Below are the mean nearest-neighbour distance, minimum optical phonon frequency, refractive index and band gap of 15 crystals that contain scandium, as calculated using PBE in VASP 6.6.1.

\begin{tabular}{lrrrr}
\hline
crystal & mean nearest-neighbour distance (Å) & min. optical phonon at Γ (cm⁻¹) & long-wavelength refractive index & band gap (eV) \\
\hline
Sc2GaN3 (Immm) & 2.193 & 74.4 & 3.14 & 0.866 \\
Sc2AlGaN4 (Cm) & 2.122 & 113.3 & 2.96 & 1.020 \\
Sc2InN3 (Immm) & 2.248 & 129.8 & 3.09 & 1.139 \\
ScBiSeO2 (I4mm) & 2.380 & 23.7 & 3.25 & 1.248 \\
ScAlGa2N4 (R3m) & 2.127 & 110.6 & 2.88 & 1.265 \\
SrLi3ScTe4 (P-43m) & 2.888 & 43.1 & 2.33 & 1.986 \\
RbScPBr (R3m) & 2.890 & 64.1 & 2.44 & 2.098 \\
ScAlN2 (P-4m2) & 1.982 & 269.9 & 2.43 & 2.156 \\
Sc2Ti2O7 (Fd-3m) & 1.999 & -145.4 & 2.57 & 2.322 \\
CuScO2 (P6\_3/mmc) & 1.917 & 52.6 & 2.42 & 2.383 \\
ScInO3 (R3c) & 2.095 & 134.9 & 2.19 & 2.693 \\
Sc2CdO4 (spinel) & 2.149 & 120.7 & 2.14 & 2.742 \\
MgSc4ZnO8 (F-43m) & 2.069 & 118.4 & 2.06 & 3.510 \\
ScTaO4 (I4\_1/a) & 1.952 & 66.9 & 2.31 & 3.751 \\
LiScF4 (R-3m) & 2.124 & -154.9 & 1.58 & 5.886 \\
\hline
\end{tabular}

On the whole, crystals with a larger band gap have a lower refractive index. Compare Sc2Ti2O7 with SrLi3ScTe4: band gap 2.322 eV against 1.986 eV, refractive index 2.57 against 2.33. Here the larger band gap comes with a higher refractive index, contrary to the tendency. Of the crystals listed, ScBiSeO2 has the highest refractive index (3.25) and LiScF4 the lowest (1.58).

PBE generally underestimates band gaps relative to measurement. In the table of phonon frequencies, a negative value denotes an imaginary frequency. Where one appears, the structure is not stable in this form. It should be borne in mind that some of these crystals exist only on paper, and the calculations do not establish whether all of them can be made.